Listed below are 19 crystals of space group Imm2. Their band gap on the k-point mesh and net spin moment per atom were calculated in VASP 6.6.1 with PBE+U. A gap below 0.1 eV counts as zero.

\begin{tabular}{lrr}
\hline
crystal & gap on the k-point mesh (eV) & net moment per atom (μB) \\
\hline
VTlCu6O8 & 0.0 & 0.23 \\
MgCr4FeO8 & 2.6 & 0.29 \\
SrMnCr4O8 & 0.6 & 1.21 \\
TaNbFe2O8 & 2.1 & 0.00 \\
TaMn2RuO8 & 0.4 & 0.25 \\
FeNiBi2O8 & 0.0 & 0.51 \\
RbCrGaO4 & 1.6 & 0.29 \\
BaMnGa4O8 & 2.1 & 0.36 \\
MgFe5O8 & 1.7 & 0.29 \\
GdMn2Co9Ni & 0.0 & 0.99 \\
CsCrAlO4 & 2.3 & 0.00 \\
MgMn2Co2O8 & 1.3 & 0.46 \\
NaLiMn2F7 & 0.3 & 0.82 \\
LiMn3Ni2O8 & 0.0 & 1.00 \\
La3EuAl14Rh2 & 0.0 & 0.35 \\
Rb2Fe2As2O7 & 2.8 & 0.00 \\
Rb2Mn2Sb2O7 & 0.1 & 0.61 \\
RbTaFe2O6 & 2.8 & 0.00 \\
Cs2Fe2As2O7 & 2.8 & 0.00 \\
\hline
\end{tabular}

Where band gap on the k-point mesh is larger, net spin moment per atom is mostly smaller. Against the trend, MgMn2Co2O8 has a larger band gap on the k-point mesh than VTlCu6O8, 1.3 eV against 0.0 eV, while its net spin moment per atom of 0.46 μB is larger than the 0.23 μB of VTlCu6O8. For the 8 crystals that contain manganese, the mean net spin moment per atom is 0.71 μB, compared with 0.18 μB for the rest.